Below you'll find transverse speed of sound and bulk modulus for 8 crystals of space group Cmc2_1. These are calculated values. I used tblite with GFN1-xTB.

```
crystal   transverse speed of sound (km/s)  bulk modulus (GPa)
B3PN2                                 8.55               275.8
B3AsP2                                5.96               159.1
B3As2N                                5.79               205.6
Si5Sn                                 3.18                72.2
Al3As2P                               3.07                68.0
Si2Ge3Sn                              2.74                75.6
SiGe3Sn2                              2.30                70.6
In3AsP2                               2.07                62.8
```

There is a rough trend. A higher transverse speed of sound mostly comes with a higher bulk modulus. Compare B3AsP2 with B3As2N. B3AsP2 has a higher transverse speed of sound (5.96 km/s against 5.79 km/s). Its bulk modulus, though, is lower: 159.1 GPa against 205.6 GPa. B3PN2 has the highest transverse speed of sound, at 8.55 km/s. In3AsP2 has the lowest, at 2.07 km/s.